Work function, mean nearest-neighbour distance and density of states near the Fermi level for a set of films with (001) faces that contain boron

The table lists the work function, mean nearest-neighbour distance and density of states near the Fermi level of 6 films with (001) faces that contain boron, calculated with r2SCAN in the unnamed plane-wave code.

```
crystal        crystal structure                     film  work function (eV)  mean nearest-neighbour distance (Å)  DOS within 0.2 eV of the Fermi level (states/eV per atom)
NbB(001)                    Cmcm                    4.7 Å               3.663                                 2.06                                                       0.35
ThRu2B2(001)                Fddd                   10.0 Å               3.176                                 2.20                                                       0.34
ThB12(001)                 Fm-3m                    7.6 Å               4.968                                 1.76                                                       0.38
Co2MoB4(001)                Immm                   18.5 Å               5.045                                 1.92                                                       0.32
LaNiBN(001)               P4/nmm                   14.7 Å               2.162                                 1.91                                                       0.52
CoRuMoB4(001)                  –  12 Å, Ru at the surface               5.066                                 1.96                                                       0.32
```

With some exceptions, the crystals with a higher density of states near the Fermi level are those with a smaller work function. One deviation concerns ThB12(001) and ThRu2B2(001): with 0.38 states/eV per atom against 0.34 states/eV per atom, ThB12(001) has the higher density of states near the Fermi level, yet its work function, 4.968 eV, is larger than the 3.176 eV of ThRu2B2(001). The work function ranges from 2.162 eV for LaNiBN(001) to 5.066 eV for CoRuMoB4(001).